Below are mean nearest-neighbour distance and band gap of 8 films that contain indium. They come from PBE calculations run in GPAW.

| crystal | crystal structure | film | mean nearest-neighbour distance (Å) | band gap (eV) |
|---|---|---|---|---|
| In2SbN(110) | – | 9 Å, N at the surface | 2.4063 | 0.0 |
| ScIn2(001) | – | 12 Å, Sc at the surface | 3.0206 | 0.0 |
| AlInO3(001) | C2/m | 17.6 Å | 1.8548 | 1.0 |
| In2PN(11-20) | P3m1 | 7.8 Å | 2.2267 | 0.6 |
| In5AsP4(100) | Imm2 | 4.2 Å | 2.5225 | 1.8 |
| In5As2P3(100) | Imm2 | 8.6 Å | 2.5733 | 1.0 |
| AlIn2P3(11-20) | P3m1 | 6.2 Å | 2.4529 | 0.8 |
| In2O3(0001) | R-3c | 7.4 Å | 2.0842 | 1.5 |

For the mean nearest-neighbour distance, AlInO3(001) marks the low end of the table and ScIn2(001) the high end. No clear pattern links the band gap to the mean nearest-neighbour distance in this set.